Using the chgnet package with CHGNet 0.3.0, we calculated the density and mean nearest-neighbour distance for 16 crystals that contain zirconium. The table shows what came out. We list the mean atomic mass for reference. It is worked out from the formula, not from the calculations.

| crystal | structure | mean atomic mass (u) | density (g/cm³) | mean nearest-neighbour distance (Å) |
|---|---|---|---|---|
| ZrRh | CsCl type | 97 | 8.89 | 2.867 |
| Zr3Si | P4_2/n | 75 | 6.03 | 2.785 |
| ZrHfSi2 | P2_1/m | 81 | 7.76 | 2.583 |
| Zr3AlCo8 | R3m | 64 | 7.98 | 2.527 |
| ZrTiS4 | P4/nbm | 45 | 3.78 | 2.418 |
| ZrSnPb2O6 | P4/mmm | 72 | 8.24 | 2.232 |
| ZrO | P-62m | 54 | 6.64 | 2.207 |
| PbZrO3 | P4mm | 69 | 7.51 | 2.155 |
| ZrO2 | P2_1/c | 41 | 5.57 | 2.115 |
| Zr2N2O | P1 | 45 | 5.70 | 2.107 |
| ZrHfO4 | I-4m2 | 56 | 6.36 | 2.082 |
| ZrSnO4 | P2/c | 46 | 5.21 | 2.078 |
| MgZrO3 | Cm | 33 | 4.33 | 2.046 |
| ZrTiO4 | I-4m2 | 34 | 4.23 | 2.001 |
| MgZrTiO5 | Amm2 | 30 | 3.94 | 1.979 |
| ZrSiO4 | I4_1/amd | 31 | 4.48 | 1.728 |

On the whole, the mean atomic mass goes up with the mean nearest-neighbour distance: where the mean nearest-neighbour distance is larger, the mean atomic mass tends to be higher too. Not every pair fits. ZrTiS4 has a mean nearest-neighbour distance of 2.418 Å and ZrHfO4 one of 2.082 Å, so the mean nearest-neighbour distance of ZrTiS4 is larger, but the mean atomic mass of ZrTiS4 is lower: 45 u, compared with 56 u for ZrHfO4.